This table covers 8 crystals of three elements. For each crystal it gives density, elastic constant C44, maximum zone-centre phonon frequency without LO shift and minimum optical phonon frequency, as calculated with r2SCAN in the unnamed plane-wave code.

| crystal | density (g/cm³) | C44 (GPa) | max. phonon at Γ, no LO shift (cm⁻¹) | min. optical phonon at Γ (cm⁻¹) |
|---|---|---|---|---|
| SrMgSi (P-6m2) | 2.8 | 19.51 | 340.29 | 102 |
| Al5Sb4As (I-4) | 4.1 | 44.05 | 327.89 | 88 |
| NaZnGe (P4/nmm) | 4.4 | 24.11 | 195.25 | 90 |
| CdHg4S5 (I-4m2) | 6.9 | 22.90 | 273.20 | 19 |
| Al2CuAu (P3m1) | 8.6 | 37.10 | 347.14 | 71 |
| TaNbC2 (P-4m2) | 8.8 | 89.36 | 720.63 | 140 |
| Mo2AsN (P-6m2) | 9.1 | 146.20 | 445.95 | 176 |
| NbAl2Ir (P4/mmm) | 9.3 | 114.94 | 374.05 | 106 |

The table shows a tendency. As the elastic constant C44 grows, the density mostly grows as well. One exception is Al5Sb4As. Its elastic constant C44 of 44.05 GPa exceeds the 22.90 GPa of CdHg4S5. Its density, 4.1 g/cm³, is nevertheless lower than the 6.9 g/cm³ of CdHg4S5. The density is highest for NbAl2Ir (9.3 g/cm³). It is lowest for SrMgSi (2.8 g/cm³).